## Crystals of three elements: mean nearest-neighbour distance, density of states at the Fermi level and density

This table gives the mean nearest-neighbour distance, density of states at the Fermi level and density of 8 crystals of three elements. The values come from optB88-vdW calculations run in SIESTA 5.4.2. Unlike the other columns, the mean atomic mass is fixed by the formula.

```
crystal,mean nearest-neighbour distance (Å),DOS at the Fermi level (states/eV per atom),density (g/cm³),mean atomic mass (u)
CuBiH4 (Cmmm),1.779,0.19,6.641,46.09
CuSnO2 (P4mm),2.062,0.51,5.772,53.56
Ta2SeO3 (P3m1),2.188,1.41,9.267,81.48
TiSeS (P3m1),2.482,0.19,4.171,52.97
Ni2CuSn (Heusler),2.604,0.57,9.155,74.91
Mn2SbBr (P3m1),2.644,0.60,5.303,77.89
MgInNi2 (Heusler),2.671,0.59,7.261,64.13
Ni2AgSn (Heusler),2.690,0.59,9.532,85.99
```

The mean atomic mass mostly rises with the density of states at the Fermi level. Crystals with a higher density of states at the Fermi level usually show a higher mean atomic mass. Mn2SbBr and Ni2AgSn form an exception. The density of states at the Fermi level of Mn2SbBr is 0.60 states/eV per atom, against 0.59 states/eV per atom for Ni2AgSn. The mean atomic mass of Mn2SbBr is 77.89 u, which is lower than the 85.99 u of Ni2AgSn.